## Table of calculated formation energy and volume per atom: crystals of space group Imm2 that contain germanium

Calculations with r2SCAN in VASP were carried out for 14 crystals of space group Imm2 that contain germanium. The resulting formation energy and volume per atom are summarized in the table. It should be kept in mind that the mean atomic mass follows from the formula and is not a calculated result.

```
crystal     formation energy (eV/atom)  volume per atom (Å³)  mean atomic mass (u)
Au2GeTe3                        −0.037                30.440                 141.6
Au2GeSe3                        −0.047                25.293                 117.2
GeSn                             0.058                28.839                  95.7
CuGe2Te2Se                      −0.055                25.735                  90.5
Ta4Si7Ge                        −0.329                14.724                  82.8
Sc2GeTe2S2                      −1.161                25.224                  68.8
Si4Ge4PbC                        0.310                20.585                  62.2
Ge3C                             0.417                17.024                  57.5
Hf2SiGeO8                       −3.006                10.511                  48.8
Ge3C2                            0.458                13.707                  48.4
Zr2SiGeO8                       −2.925                10.730                  34.3
Si4GeC                           0.168                16.931                  32.8
Ti2SiGeO8                       −2.809                 9.506                  27.0
TiSi2GeO8                       −2.699                 8.854                  25.4
```

Crystals with a higher mean atomic mass tend to have a larger volume per atom as well. One deviation is seen for Hf2SiGeO8 compared with Si4GeC: the mean atomic mass is higher for Hf2SiGeO8 (48.8 u) than for Si4GeC (32.8 u), whereas the volume per atom of Hf2SiGeO8 (10.511 Å³) is smaller than that of Si4GeC (16.931 Å³). Averaged over the 4 crystals that contain oxygen, the volume per atom is 9.900 Å³. For the other crystals, the average is 21.850 Å³.